## Density of states near the Fermi level and net spin moment per atom of films that contain cobalt

For 9 films that contain cobalt, the table gives the density of states near the Fermi level and net spin moment per atom as obtained from PBE calculations carried out with GPAW 26.7.0. The crystal structures used here had been relaxed beforehand with PBEsol.

```
crystal       crystal structure                    film  DOS within 0.2 eV of the Fermi level (states/eV per atom)  net moment per atom (μB)
Co2PtIr(001)                  –  9 Å, Pt at the surface                                                       1.46                      1.01
CoRh(11-20)                R-3m                   6.5 Å                                                       1.45                      1.24
Co2AgIr(110)               Pmmm                   8.5 Å                                                       1.25                      1.01
CoCu3(111)           Cu3Au type                   4.1 Å                                                       1.13                      0.44
FeCo3(110)                 Pmmm                   8.0 Å                                                       1.06                      1.86
FeCo(010)                  Cmme                   5.9 Å                                                       1.00                      2.20
FeCo2Pt(110)               Pmmm                   8.4 Å                                                       0.94                      1.64
CoCu2(11-20)          CdI2 type                   5.0 Å                                                       0.77                      0.58
CoS2(001)                  Pa-3                  10.8 Å                                                       0.56                      0.00
```

No clear trend links the density of states near the Fermi level to the net spin moment per atom among the entries listed. The net spin moment per atom ranges from 0.00 μB for CoS2(001) to 2.20 μB for FeCo(010). Averaged over the 3 crystals that contain iron, the net spin moment per atom is 1.90 μB. For the remaining crystals the mean is 0.71 μB.